Crystals of three elements: density of states near the Fermi level and phonon-limited resistivity at 300 K

Calculations with PBEsol, run in the unnamed plane-wave code, supplied the density of states near the Fermi level and phonon-limited resistivity at 300 K of the 8 crystals of three elements collected in the table below.

| crystal | structure | DOS within 0.2 eV of the Fermi level (states/eV per atom) | resistivity from phonons at 300 K (μΩ cm) |
|---|---|---|---|
| Ca3SnN | Pm-3m | 0.72 | 55 |
| In2Ni3Pd | P-6m2 | 0.86 | 50 |
| SrPd2Ge2 | I4/mmm | 0.55 | 30 |
| Nb2GaC | R-3m | 0.44 | 25 |
| V2W3N5 | P-6m2 | 0.42 | 19 |
| ZrHfC2 | P4/mmm | 0.14 | 16 |
| Cu2AgIr | P3m1 | 0.66 | 10 |
| AlCo2Si2 | P-3m1 | 0.29 | 8 |

In most cases, the crystals with the higher density of states near the Fermi level are also the ones with the higher phonon-limited resistivity at 300 K. Cu2AgIr and Nb2GaC go against the tendency: Cu2AgIr has the higher density of states near the Fermi level of the two (0.66 states/eV per atom against 0.44 states/eV per atom), while its phonon-limited resistivity at 300 K is lower (10 μΩ cm against 25 μΩ cm). At one end of the range stands Ca3SnN, whose phonon-limited resistivity at 300 K of 55 μΩ cm is the highest here. At the other end is AlCo2Si2, with 8 μΩ cm.